# Table of electron mean free path at 300 K, basal-plane phonon-limited resistivity at 300 K and formation energy for crystals of three elements

This table gives calculated values of the electron mean free path at 300 K, basal-plane phonon-limited resistivity at 300 K and formation energy for 18 crystals of three elements. All values come from PBEsol calculations run in the unnamed plane-wave code.

| crystal | structure | electron mean free path at 300 K (nm) | basal-plane phonon-limited resistivity at 300 K (μΩ cm) | formation energy (eV/atom) |
|---|---|---|---|---|
| Na2PdH2 | I4/mmm | 31.1 | 13 | −0.2580 |
| Ti2CS | P6_3/mmc | 20.6 | 14 | −1.4040 |
| GaNi5As | P4/mmm | 25.9 | 15 | −0.3215 |
| PdPtTe4 | P-3m1 | 8.2 | 18 | −0.3856 |
| Ti2GaN | R3m | 6.9 | 18 | −1.3196 |
| BaAl3Cu | I4mm | 6.6 | 20 | −0.2293 |
| HfNbN | P4/nmm | 5.6 | 21 | −1.2126 |
| TiWC2 | P-4m2 | 4.6 | 23 | 0.0755 |
| W2SiC | P-6m2 | 8.8 | 25 | −0.0561 |
| Hf2TaN3 | P-6m2 | 3.4 | 29 | −1.4164 |
| TaVC2 | R-3m | 3.6 | 30 | −0.5776 |
| HfTaN2 | P-6m2 | 6.8 | 31 | −1.5358 |
| CaAl2Si2 | P-3m1 | 15.0 | 32 | −0.3088 |
| TiTaRu2 | P4/mmm | 4.0 | 38 | −0.5333 |
| TaNbC2 | P-3m1 | 3.8 | 39 | −0.2753 |
| TiTaGe2 | R-3m | 2.7 | 48 | −0.2731 |
| TaMoC2 | P-6 | 2.7 | 75 | −0.0160 |
| NbVN2 | P3m1 | 2.2 | 76 | −0.9079 |

The longest electron mean free path at 300 K in the table belongs to Na2PdH2 and the shortest electron mean free path at 300 K to NbVN2. The basal-plane phonon-limited resistivity at 300 K and the electron mean free path at 300 K tend to move in opposite directions in this table, although not every pair of crystals follows the pattern.

CaAl2Si2 and HfNbN go against this tendency. The basal-plane phonon-limited resistivity at 300 K is 32 μΩ cm for CaAl2Si2 and 21 μΩ cm for HfNbN, so it is higher for CaAl2Si2, but the electron mean free path at 300 K of CaAl2Si2 is longer: 15.0 nm compared with 5.6 nm. Among the crystals in the table, 7 contain tantalum. Their mean electron mean free path at 300 K is 3.9 nm, compared with 12.3 nm for all others.